### Bulk modulus and Young's modulus of crystals of space group Pmm2

Calculations with MACE-MPA-0 in MACE 0.3.16 gave the bulk modulus and Young's modulus of 10 crystals of space group Pmm2 shown in the table.

```
crystal,bulk modulus (GPa),Young's modulus (GPa)
MgCd2SnO4,52,38.75
Nb2RuWC4,315,308.09
Ge4SnPb3,33,33.66
Ni12Sn3Sb,165,146.07
Ta2SiC,184,142.48
Ni2CuSn,142,131.90
TiCo2RuSi8,153,129.45
FeCo2Pd3,172,181.32
WSi3O8,253,363.31
Zn2Cd2Te2SeS,44,45.52
```

- Bulk modulus ranges from 33 GPa for Ge4SnPb3 to 315 GPa for Nb2RuWC4.
- In most cases, the higher the bulk modulus, the higher the Young's modulus.
- MgCd2SnO4 and Zn2Cd2Te2SeS do not follow this tendency. The bulk modulus of MgCd2SnO4 is higher (52 GPa vs. 44 GPa), yet its Young's modulus is lower than that of Zn2Cd2Te2SeS (38.75 GPa vs. 45.52 GPa).
- Mean bulk modulus: 98 GPa for the 4 crystals that contain tin, 187 GPa for the rest.